The 14 crystals of space group Fm-3m that contain oxygen in the table below are compared by their lattice parameter a and longitudinal speed of sound. Every entry is a calculated value, obtained with r2SCAN as implemented in VASP.

```
crystal,a (Å),longitudinal speed of sound (km/s)
Ba6GeSnO2,10.844,3.798
Ca6SnPbO2,9.683,5.378
Ba2YNbO6,8.459,6.565
Ba2TiPbO6,8.278,6.052
Ba2InOsO6,8.252,5.871
Cs2NbSbO6,8.235,6.912
Ba2WMoO6,8.153,6.133
Ba2TiNbO6,8.147,7.097
Rb2TaNbO6,8.080,7.420
Rb2NbSbO6,8.055,7.600
Sr2YFeO6,8.043,6.858
Sr2TiSnO6,7.982,7.459
Sr2HfGeO6,7.893,6.996
Sr2FeRuO6,7.867,7.124
```

Crystals with a higher longitudinal speed of sound tend, on the whole, to have a smaller lattice parameter a. The trend fails for Ba2TiNbO6 against Sr2YFeO6: Ba2TiNbO6 leads in longitudinal speed of sound (7.097 km/s against 6.858 km/s), but its lattice parameter a is larger (8.147 Å against 8.043 Å). Those 3 crystals that contain tin average 9.503 Å in lattice parameter a, while the remaining ones average 8.133 Å.